The table below gives calculated change in volume per atom, substitution energy and distance to the site's neighbours for 14 gallium-doped crystals, obtained with PBEsol as implemented in VASP.

| crystal | crystal structure | defect | change in volume (%) | substitution energy (eV) | mean distance to neighbours (Å) |
|---|---|---|---|---|---|
| Nb3Ge | Pm-3n | Ga-doped, cell of 32 atoms | 0.159 | 0.533 | 2.871 |
| KCdSb | P4/nmm | Ga-doped, cell of 24 atoms | 0.091 | 0.210 | 2.857 |
| Ti2Zn3Ge3 | C2/m | Ga-doped, cell of 24 atoms | 0.262 | -0.313 | 2.800 |
| Zn3Hg2Te3S2 | R3m | Ga-doped, cell of 30 atoms | 0.943 | 0.810 | 2.671 |
| Si5Ge2Sn5 | Pmm2 | Ga-doped, cell of 24 atoms | 0.482 | -0.145 | 2.530 |
| MgZnCd2S4 | P3m1 | Ga-doped, cell of 32 atoms | 1.158 | 1.098 | 2.466 |
| MgZn3SeS3 | R3m | Ga-doped, cell of 32 atoms | 1.363 | 1.410 | 2.440 |
| Zn3Hg3SeS5 | P3m1 | Ga-doped, cell of 36 atoms | 1.086 | 0.967 | 2.424 |
| Si13Ge3 | Cm | Ga-doped, cell of 32 atoms | 0.380 | 0.482 | 2.400 |
| Si3Sn | P3m1 | Ga-doped, cell of 36 atoms | -1.234 | -0.357 | 2.386 |
| ScZr2InN4 | R3m | Ga-doped, cell of 32 atoms | -1.406 | -0.406 | 2.234 |
| TiO2 | I4_1/amd | Ga-doped, cell of 30 atoms | 0.114 | 6.038 | 1.970 |
| MgZnCd2O4 | P3m1 | Ga-doped, cell of 32 atoms | -1.712 | -2.192 | 1.876 |
| TiSiO4 | P321 | Ga-doped, cell of 36 atoms | 4.184 | 5.587 | 1.813 |

The values of substitution energy span from -2.192 eV (Ga-doped MgZnCd2O4) up to 6.038 eV (Ga-doped TiO2). Sorting the table by change in volume per atom shows that the substitution energy is mostly higher where the change in volume per atom is larger, though not in every case. One counter-example is Ga-doped Zn3Hg2Te3S2, whose change in volume per atom of 0.943 % is larger than the 0.114 % of Ga-doped TiO2. Even so, its substitution energy is lower, at 0.810 eV compared with 6.038 eV. Likewise, Ga-doped Si5Ge2Sn5 has a larger change in volume per atom than Ga-doped Nb3Ge (0.482 % versus 0.159 %), whilst its substitution energy is lower (-0.145 eV versus 0.533 eV). Taking only the 3 crystals that contain titanium, the mean substitution energy comes to 3.771 eV. The other crystals give a mean of 0.219 eV.